PET-MAD-S 1.6 calculations in UPET 0.3.1 give the Young's modulus and transverse speed of sound of the 16 crystals of three elements listed here.

```
crystal            Young's modulus (GPa)  transverse speed of sound (km/s)
HgCdSe2 (P-4m2)                     37.6                               1.4
Cu2PdH2 (I4/mmm)                   102.6                               2.0
Nb3Mo2N5 (R-3m)                    121.2                               2.2
Mg3GaAs (Pm-3m)                     39.9                               2.3
Rh2IrSn (I4/mmm)                   238.5                               2.5
Zn4TeS3 (Cm)                        78.5                               2.6
AlInAs2 (P-4m2)                     80.6                               2.6
Ga3SbAs2 (I-4m2)                    92.0                               2.6
Si2Ge3Sn (P3m1)                     93.4                               2.8
Ga5As4P (I-4m2)                    103.8                               2.9
MoAsP (Cm)                         228.1                               3.7
ZrTi3Si4 (P2_1/m)                  226.2                               4.5
ZrHfB4 (Immm)                      449.1                               4.8
Zr4C3N (Pm-3m)                     386.9                               4.9
TiAlN2 (P-4m2)                     249.0                               5.1
Sc3ZrN4 (Pm-3m)                    409.2                               5.8
```

Sc3ZrN4 has the highest transverse speed of sound, 5.8 km/s, and HgCdSe2 the lowest, 1.4 km/s. Crystals with a higher transverse speed of sound mostly have a higher Young's modulus as well. Against this tendency, Zn4TeS3 has a higher transverse speed of sound than Cu2PdH2 (2.6 km/s against 2.0 km/s) and yet a lower Young's modulus (78.5 GPa against 102.6 GPa). For the 4 crystals that contain zirconium, the mean transverse speed of sound is 5.0 km/s. For the rest it is 2.7 km/s.